Distance to the site's neighbours, change in volume per atom and maximum gap near the Fermi level in a set of point defects in crystals that contain sulfur

The table gives the distance to the site's neighbours, change in volume per atom and maximum gap near the Fermi level of 10 point defects in crystals that contain sulfur, all of which I computed at the r2SCAN level using the unnamed code.

```
crystal       crystal structure                      defect  mean distance to neighbours (Å)  change in volume (%)  max. gap near the Fermi level (eV)
BeAg2SiS4                   I-4  Ga-doped, cell of 40 atoms                           2.2722                 0.652                                2.66
ZnS                    wurtzite  Be-doped, cell of 36 atoms                           2.1582                -1.603                                2.91
Li3NbS4                   P-43m                    4.17% Ga                           2.5391                 1.548                                1.62
GeS2                       Fdd2   B-doped, cell of 36 atoms                           1.9267                -0.553                                2.42
Mg2Pb4Se3S3                  Cm  Sb-doped, cell of 24 atoms                           3.0599                 1.625                                0.55
CdAg2SnSe2S2               Fmm2                    12.5% Zn                           2.4264                -0.399                                0.46
In5AgSe4S4                P-42m   N-doped, cell of 28 atoms                           2.1344                -2.377                                0.37
RbLuSO                      R3m  Cl-doped, cell of 28 atoms                           2.7605                -0.266                                2.79
Cu2SiS3                  Cmc2_1  Se-doped, cell of 36 atoms                           2.3615                 0.952                                1.50
InAg2BiS4                Pmn2_1                    12.5% Cl                           2.8556                 2.470                                1.02
```

Of all entries, InAg2BiS4 with 12.5% Cl has the largest change in volume per atom (2.470 %) and N-doped In5AgSe4S4 the smallest (-2.377 %). A larger distance to the site's neighbours mostly goes along with a larger change in volume per atom in this set. Compare CdAg2SnSe2S2 with 12.5% Zn and Ga-doped BeAg2SiS4. The distance to the site's neighbours of CdAg2SnSe2S2 with 12.5% Zn is larger (2.4264 Å against 2.2722 Å), but its change in volume per atom is smaller (-0.399 % against 0.652 %), contrary to the tendency.